Using Quantum ESPRESSO with PBEsol, we calculated the density of states near the Fermi level and substitution energy of 11 bismuth-doped crystals that contain nitrogen. The table summarises these values.

\begin{tabular}{lrrrr}
\hline
crystal & crystal structure & defect & DOS within 0.4 eV of the Fermi level (states/eV per atom) & substitution energy (eV) \\
\hline
HfTiCN & I-4m2 & Bi-doped, cell of 32 atoms & 0.266 & 7.5 \\
ZrWN2 & P-6m2 & Bi-doped, cell of 32 atoms & 0.412 & 8.0 \\
ZrHfN2 & P-3m1 & Bi-doped, cell of 32 atoms & 0.258 & 7.0 \\
TiMoN2 & P-6m2 & Bi-doped, cell of 36 atoms & 0.435 & 7.3 \\
Nb2CN & P-3m1 & Bi-doped, +2\% biaxial strain in the (0001) plane, cell of 36 atoms & 0.378 & 6.4 \\
HfTiN2 & P4/mmm & Bi-doped, cell of 32 atoms & 0.368 & 8.5 \\
HfNbCN & R3m & Bi-doped, cell of 28 atoms & 0.295 & 6.4 \\
TaNbCN & R-3m & Bi-doped, cell of 32 atoms & 0.312 & 6.7 \\
ZrN & NiAs type & Bi-doped, cell of 36 atoms & 0.275 & 6.8 \\
TaW2N3 & R32 & Bi-doped, +2\% biaxial strain in the (0001) plane, cell of 24 atoms & 0.436 & 6.1 \\
Hf2Nb2CN3 & Pm & Bi-doped, cell of 32 atoms & 0.266 & 6.6 \\
\hline
\end{tabular}

Knowing the density of states near the Fermi level of a crystal here tells us little about its substitution energy. The 5 crystals that contain hafnium have a mean density of states near the Fermi level of 0.291 states/eV per atom, while the others have a mean of 0.375 states/eV per atom.